**Calculated Poisson's ratio and lattice parameter a of crystals of space group Fm-3m that contain oxygen**

Listed here are 9 crystals of space group Fm-3m that contain oxygen with their Poisson's ratio and lattice parameter a. The values come from calculations with MACE-MPA-0, run in MACE.

```
crystal,Poisson's ratio,a (Å)
Sr2CuTeO6,0.3273,8.04
KNb2BiO6,0.3210,8.16
Ba2AlRuO6,0.2802,7.98
SrMgTi2O6,0.2746,7.79
Ba2RuSnO6,0.2732,8.28
KLaHf2O6,0.2656,8.25
BaGe2PbO6,0.2609,7.90
Ba2MgTeO6,0.2496,8.25
Sr2TiSnO6,0.2494,8.04
```

Of the crystals listed, Ba2RuSnO6 has the largest lattice parameter a, 8.28 Å, and SrMgTi2O6 the smallest, 7.79 Å. No clear relation between Poisson's ratio and lattice parameter a appears in this table. Split by whether they contain strontium, the crystals give mean lattice parameters a of 7.96 Å for the 3 that do and 8.14 Å for the others.